### Change in volume per atom and maximum gap near the Fermi level of tellurium-doped crystals

This table covers 8 tellurium-doped crystals. Their change in volume per atom and maximum gap near the Fermi level were calculated in VASP at the PBE level.

```
crystal     crystal structure                                                               defect  change in volume (%)  max. gap near the Fermi level (eV)
Al4SbAsP2                 R3m                                           Te-doped, cell of 32 atoms                -0.307                               0.658
Al3Sb2As                 P3m1                                           Te-doped, cell of 36 atoms                 0.623                               0.259
AlP                      Imm2  Te-doped, +0.8% biaxial strain in the (110) plane, cell of 32 atoms                 0.903                               1.266
Al6Sb2As3P                 Cm                                           Te-doped, cell of 36 atoms                 1.345                               0.853
BAs                  wurtzite                                           Te-doped, cell of 36 atoms                 1.819                               1.045
PbICl                    Pnma                                           Te-doped, cell of 24 atoms                 2.665                               2.021
Ga2InAsP2               I-4m2                                           Te-doped, cell of 30 atoms                 2.766                               0.406
Al3SbAs2                 P3m1                                           Te-doped, cell of 24 atoms                 2.780                               0.510
```

Comparing change in volume per atom with maximum gap near the Fermi level across the table reveals no clear pattern. Of all entries, Te-doped PbICl has the largest maximum gap near the Fermi level, at 2.021 eV, and Te-doped Al3Sb2As the smallest, at 0.259 eV.